# Calculated effective electron mass and effective hole mass of crystals of space group R3

Listed below are effective electron mass and effective hole mass of 18 crystals of space group R3. Every value was calculated with PBE using GPAW 26.7.0. The crystal structures were relaxed beforehand with another method, PBEsol.

| crystal | electron mass (mₑ) | hole mass (mₑ) |
|---|---|---|
| MgZn2O3 | 0.2 | 0.73 |
| AlGaIn2S6 | 0.1 | 0.65 |
| MgZnSi2O6 | 0.4 | 2.23 |
| ZnCdSn2O6 | 0.2 | 2.59 |
| Zn2SiSnO6 | 0.3 | 2.13 |
| MgCdGe2O6 | 0.3 | 2.21 |
| YAlGa2O6 | 0.3 | 2.45 |
| Cd2GeSnO6 | 0.2 | 2.02 |
| AlGa3S6 | 0.1 | 0.58 |
| MgZnGe2O6 | 0.3 | 2.25 |
| ScAlGa2Se6 | 0.1 | 1.02 |
| MnIn2CdCl6 | 1.4 | 1.36 |
| AlGaBi2O6 | 0.5 | 1.72 |
| ScAlGa2S6 | 0.5 | 0.89 |
| Si5SnC6 | 0.4 | 0.64 |
| LuAlGa2O6 | 0.3 | 2.01 |
| MgZnSn2O6 | 0.2 | 2.05 |
| MgCdGeSnO6 | 0.2 | 2.37 |

Across the table, the effective electron mass and the effective hole mass vary without a clear connection.